For 8 crystals of space group P222_1 I computed the volume per atom, lattice parameter c and density using HSE06 as implemented in VASP 6.6.1. The values are collected below. Do not count the mean atomic mass among the results. You can work it out from the formula.

```json
[
  {"crystal": "CaMgPb2P4", "volume per atom (Å³)": 28.5, "c (Å)": 6.18, "mean atomic mass (u)": 75.33, "density (g/cm³)": 4.4},
  {"crystal": "ScInAu2S4", "volume per atom (Å³)": 24.8, "c (Å)": 5.67, "mean atomic mass (u)": 85.24, "density (g/cm³)": 5.7},
  {"crystal": "ScInAg2S4", "volume per atom (Å³)": 24.6, "c (Å)": 5.85, "mean atomic mass (u)": 62.97, "density (g/cm³)": 4.2},
  {"crystal": "Li2ScInS4", "volume per atom (Å³)": 22.9, "c (Å)": 5.70, "mean atomic mass (u)": 37.74, "density (g/cm³)": 2.7},
  {"crystal": "AlGaCu2Se4", "volume per atom (Å³)": 22.0, "c (Å)": 5.64, "mean atomic mass (u)": 67.46, "density (g/cm³)": 5.1},
  {"crystal": "AlGaAg2S4", "volume per atom (Å³)": 21.5, "c (Å)": 5.75, "mean atomic mass (u)": 55.09, "density (g/cm³)": 4.2},
  {"crystal": "ScInCu2S4", "volume per atom (Å³)": 21.4, "c (Å)": 5.51, "mean atomic mass (u)": 51.89, "density (g/cm³)": 4.0},
  {"crystal": "SiGeO4", "volume per atom (Å³)": 15.8, "c (Å)": 5.01, "mean atomic mass (u)": 27.45, "density (g/cm³)": 2.9}
]
```

A rough rule holds in this set. A larger lattice parameter c tends to come with a larger volume per atom. Treat it as a tendency only. The trend does not hold for every pair. Compare AlGaAg2S4 with ScInAu2S4. The lattice parameter c of AlGaAg2S4 is 5.75 Å, that of ScInAu2S4 is 5.67 Å. But the volume per atom of AlGaAg2S4 is smaller, at 21.5 Å³ against 24.8 Å³. Start with the extremes. CaMgPb2P4 has the largest lattice parameter c in the table, at 6.18 Å. SiGeO4 has the smallest, at 5.01 Å. Here is a series: ScInCu2S4 5.51 Å, ScInAg2S4 5.85 Å, ScInAu2S4 5.67 Å. Going down the group, the lattice parameter c goes up at some steps and down at others. Calculations of this kind do not tell us whether all of these crystals can be made. Some exist only on paper.